The values of band gaps below were calculated, not measured. They cover 6 crystals of space group R-3m and were obtained with PBEsol+D3 in SIESTA. The geometries used here were relaxed with PBEsol first. The mean atomic mass column is derived from the formula alone.

```
crystal  mean atomic mass (u)  band gap (eV)
Mg3ZnS4                  33.3          1.771
SiGe5N8                  35.9          2.070
AuBiS2                  117.5          0.000
MgZnO2                   30.4          2.647
NaBiS2                   74.0          1.409
AgBiS2                   95.2          0.381
```

MgZnO2 has the largest band gap in the table, at 2.647 eV. AuBiS2 has the smallest, at 0.000 eV. The mean atomic mass and the band gap tend to move in opposite directions. One exception involves SiGe5N8 and Mg3ZnS4. Of the two, SiGe5N8 has the higher mean atomic mass, 35.9 u to 33.3 u. Its band gap, at 2.070 eV, is larger than the 1.771 eV of Mg3ZnS4.